**Distance to the site's neighbours, change in volume per atom and density of states near the Fermi level calculated for point defects in crystals that contain aluminium**

The table summarizes the distance to the site's neighbours, change in volume per atom and density of states near the Fermi level computed for 9 point defects in crystals that contain aluminium, using the PBEsol method as implemented in VASP.

| crystal | crystal structure | defect | mean distance to neighbours (Å) | change in volume (%) | DOS within 0.4 eV of the Fermi level (states/eV per atom) |
|---|---|---|---|---|---|
| AlW3C2 | P6_3/mmc | 5.56% Cr | 1.96 | -0.673 | 0.614 |
| Al2CuIr | P4/mmm | 12.5% Zn | 2.60 | -0.239 | 0.267 |
| AlIr | CsCl type | Pt-doped, cell of 32 atoms | 2.61 | 0.496 | 0.421 |
| AlIr2Si2 | P-3m1 | 16.7% Cu | 2.61 | 0.844 | 0.150 |
| AlCo | NiAs type | 25% In | 2.72 | 7.788 | 0.874 |
| Nb2AlCu | Pmmm | 25% Ga, −0.5% biaxial strain in the (001) plane | 2.80 | 0.112 | 0.641 |
| Ti2Al5 | R-3m | 5% Si | 2.84 | -0.753 | 0.648 |
| Zn3Al5 | P2/m | 16.7% Mg | 2.85 | 2.665 | 0.351 |
| AlAg | P3m1 | Li-doped, cell of 32 atoms | 2.86 | -0.419 | 0.317 |

Within this table, the density of states near the Fermi level shows no systematic dependence on the distance to the site's neighbours. Similar distances to the site's neighbours are obtained for Ti2Al5 with 5% Si and Li-doped AlAg (2.84 Å against 2.86 Å), whereas their densities of states near the Fermi level are clearly distinct (0.648 states/eV per atom against 0.317 states/eV per atom).